For 13 crystals that contain silicon, we calculated the minimum direct gaps with HSE03, running VASP 6.6.1. Here is what came out. All geometries come from an earlier relaxation with PBE. The mean atomic mass in the table follows from the formula alone, so no calculation was needed for it.

```
crystal    structure  minimum direct gap (eV)  mean atomic mass (u)
SiSn            Pmm2                    0.179                    73
SiGe7          P-43m                    0.719                    67
SiGe5           Imm2                    0.737                    65
Si3Sn          P-3m1                    0.332                    51
HfSi2C3       P6_3mc                    1.537                    45
ZrSiC2        P6_3mc                    1.153                    36
ScInSi2O7         C2                    4.961                    30
Si5SnC6         P3m1                    3.120                    28
SiGeO4          P2/c                    4.467                    27
SiGeO4            C2                    5.940                    27
ScGaSi2O7         C2                    5.548                    26
MgZnSi2O6         R3                    6.098                    24
SiC              R3m                    4.064                    20
```

The minimum direct gap is largest for MgZnSi2O6 and smallest for SiSn, with values of 6.098 eV and 0.179 eV. As a rough rule here, the larger the minimum direct gap, the lower the mean atomic mass. SiGeO4 (C2) and SiC go against this. The minimum direct gap of SiGeO4 (C2) is larger (5.940 eV versus 4.064 eV), but its mean atomic mass, 27 u, is higher than the 20 u of SiC. The mean minimum direct gap is 5.403 eV among the 5 crystals that contain oxygen and 1.480 eV among those that don't.